Calculated density and mean nearest-neighbour distance for 14 crystals of space group P6_3/mmc that contain oxygen (PET-OMat-S, UPET).

\begin{tabular}{lrr}
\hline
crystal & density (g/cm³) & mean nearest-neighbour distance (Å) \\
\hline
LiO & 2.3 & 1.8079 \\
SnO2 & 2.8 & 1.9281 \\
Mg4Ga2O7 & 3.8 & 1.9773 \\
AlCuO2 & 5.0 & 1.8913 \\
LaAlO3 & 5.2 & 1.9788 \\
ScAgO2 & 5.4 & 2.1000 \\
BaZrO3 & 5.8 & 2.2539 \\
BaCoO3 & 6.0 & 2.0807 \\
InCuO2 & 6.1 & 1.9354 \\
CdO & 6.6 & 2.2631 \\
InAgO2 & 6.9 & 2.1273 \\
MnPbO3 & 7.7 & 2.0993 \\
PbTiO3 & 7.8 & 2.0881 \\
InAuO2 & 9.3 & 2.1029 \\
\hline
\end{tabular}

Most crystals with a larger mean nearest-neighbour distance have a higher density too, but the trend is not strict. Compare BaZrO3 with PbTiO3: BaZrO3 has the larger mean nearest-neighbour distance (2.2539 Å against 2.0881 Å) but the lower density (5.8 g/cm³ against 7.8 g/cm³).

A further case: mean nearest-neighbour distance is 2.1000 Å for ScAgO2 and 1.9354 Å for InCuO2, so ScAgO2 has the larger mean nearest-neighbour distance. Even so, the density of ScAgO2 (5.4 g/cm³) is lower than that of InCuO2 (6.1 g/cm³). For the 3 entries that contain indium, the mean density comes to 7.4 g/cm³, against 5.3 g/cm³ for the others. Moving one element down its group gives InCuO2 6.1 g/cm³, InAgO2 6.9 g/cm³, InAuO2 9.3 g/cm³, a rise in the density at every step. InAuO2 has the highest density, at 9.3 g/cm³. LiO has the lowest, at 2.3 g/cm³.